Zirconium-doped crystals: distance to the site's neighbours and change in volume per atom

For 11 zirconium-doped crystals, distance to the site's neighbours and change in volume per atom were computed. The method was r2SCAN+D3(BJ)-ATM, and the program was the unnamed code. The table shows the results.

| crystal | crystal structure | defect | mean distance to neighbours (Å) | change in volume (%) |
|---|---|---|---|---|
| Sr3Ti2O7 | I4/mmm | Zr-doped, cell of 48 atoms | 2.05 | 2.00 |
| HgTe | zinc blende | Zr-doped, cell of 32 atoms | 2.83 | 0.56 |
| LiNbO3 | R3c | Zr-doped, cell of 40 atoms | 2.12 | 3.35 |
| SnSe2 | CdI2 type | Zr-doped, cell of 27 atoms | 2.72 | 0.34 |
| ThPtSn | half-Heusler | Zr-doped, cell of 24 atoms | 2.78 | -2.13 |
| Na3VO4 | I-42m | Zr-doped, cell of 32 atoms | 1.96 | 3.53 |
| Nb2O5 | C2/c | Zr-doped, cell of 28 atoms | 2.10 | 2.20 |
| PaPt3 | P6_3/mmc | Zr-doped, cell of 24 atoms | 2.90 | -1.54 |
| TaVC2 | P4/mmm | Zr-doped, cell of 32 atoms | 2.21 | 1.10 |
| KNbO3 | Amm2 | Zr-doped, cell of 40 atoms | 2.09 | 1.28 |
| YS2 | C2/m | Zr-doped, cell of 24 atoms | 2.69 | -1.83 |

The change in volume per atom is largest for Zr-doped Na3VO4 (3.53 %) and smallest for Zr-doped ThPtSn (-2.13 %). Where the distance to the site's neighbours is larger, the change in volume per atom is mostly smaller. Zr-doped HgTe does not follow this. Its distance to the site's neighbours is larger than that of Zr-doped YS2, 2.83 Å against 2.69 Å. Yet its change in volume per atom is larger: 0.56 % against -1.83 %. Split the table by whether the crystals contain oxygen. The 5 that do have a mean change in volume per atom of 2.47 %. The others have a mean of -0.58 %.